Here we collect calculated mean nearest-neighbour distance and formation energy for 16 crystals that contain nickel. The calculations used LDA and were run in SIESTA 5.4.2. The mean atomic mass is included for reference. It is fixed by the formula, not computed.

```json
[
  {"crystal": "NiO2", "structure": "I4_1/amd", "mean nearest-neighbour distance (Å)": 1.8202, "mean atomic mass (u)": 30.23, "formation energy (eV/atom)": -0.880},
  {"crystal": "NiO2", "structure": "rutile", "mean nearest-neighbour distance (Å)": 1.8217, "mean atomic mass (u)": 30.23, "formation energy (eV/atom)": -1.005},
  {"crystal": "NiO2", "structure": "fluorite", "mean nearest-neighbour distance (Å)": 1.9944, "mean atomic mass (u)": 30.23, "formation energy (eV/atom)": -0.688},
  {"crystal": "Ni3S4", "structure": "Fd-3m", "mean nearest-neighbour distance (Å)": 2.1661, "mean atomic mass (u)": 43.47, "formation energy (eV/atom)": -0.637},
  {"crystal": "Co4NiCuS8", "structure": "F-43m", "mean nearest-neighbour distance (Å)": 2.1758, "mean atomic mass (u)": 43.89, "formation energy (eV/atom)": -0.711},
  {"crystal": "NiCuRh4S8", "structure": "F-43m", "mean nearest-neighbour distance (Å)": 2.2315, "mean atomic mass (u)": 56.45, "formation energy (eV/atom)": -0.686},
  {"crystal": "Co2Ni2IrSi10", "structure": "R3m", "mean nearest-neighbour distance (Å)": 2.2935, "mean atomic mass (u)": 47.22, "formation energy (eV/atom)": -0.544},
  {"crystal": "Ni2PdPtSi4", "structure": "Pm", "mean nearest-neighbour distance (Å)": 2.3054, "mean atomic mass (u)": 66.40, "formation energy (eV/atom)": -0.631},
  {"crystal": "CoNiPtSi6", "structure": "Imm2", "mean nearest-neighbour distance (Å)": 2.3161, "mean atomic mass (u)": 53.47, "formation energy (eV/atom)": -0.511},
  {"crystal": "NiIrSi4", "structure": "P4/mmm", "mean nearest-neighbour distance (Å)": 2.3563, "mean atomic mass (u)": 60.54, "formation energy (eV/atom)": -0.503},
  {"crystal": "Ni2Pt6Si3Ge", "structure": "Pm", "mean nearest-neighbour distance (Å)": 2.3651, "mean atomic mass (u)": 120.40, "formation energy (eV/atom)": -0.535},
  {"crystal": "Ni2PdIrGe4", "structure": "Pm", "mean nearest-neighbour distance (Å)": 2.3759, "mean atomic mass (u)": 88.32, "formation energy (eV/atom)": -0.354},
  {"crystal": "Ti3NiSi4", "structure": "Pm", "mean nearest-neighbour distance (Å)": 2.4121, "mean atomic mass (u)": 39.33, "formation energy (eV/atom)": -0.646},
  {"crystal": "NiAsSe3", "structure": "C2/m", "mean nearest-neighbour distance (Å)": 2.4241, "mean atomic mass (u)": 74.11, "formation energy (eV/atom)": -0.097},
  {"crystal": "NiAs2", "structure": "fluorite", "mean nearest-neighbour distance (Å)": 2.4988, "mean atomic mass (u)": 69.51, "formation energy (eV/atom)": -0.104},
  {"crystal": "VNiPt", "structure": "Imm2", "mean nearest-neighbour distance (Å)": 2.5477, "mean atomic mass (u)": 101.57, "formation energy (eV/atom)": -0.469}
]
```

Crystals with a larger mean nearest-neighbour distance mostly have a higher formation energy as well, though this is a tendency and not a strict rule. Ti3NiSi4 and CoNiPtSi6 go against this trend. Ti3NiSi4 has the larger mean nearest-neighbour distance of the two (2.4121 Å against 2.3161 Å), yet its formation energy (-0.646 eV/atom) is lower than that of CoNiPtSi6 (-0.511 eV/atom). Averaged over the 3 crystals that contain oxygen, the formation energy is -0.858 eV/atom. For the remaining crystals the mean is -0.494 eV/atom.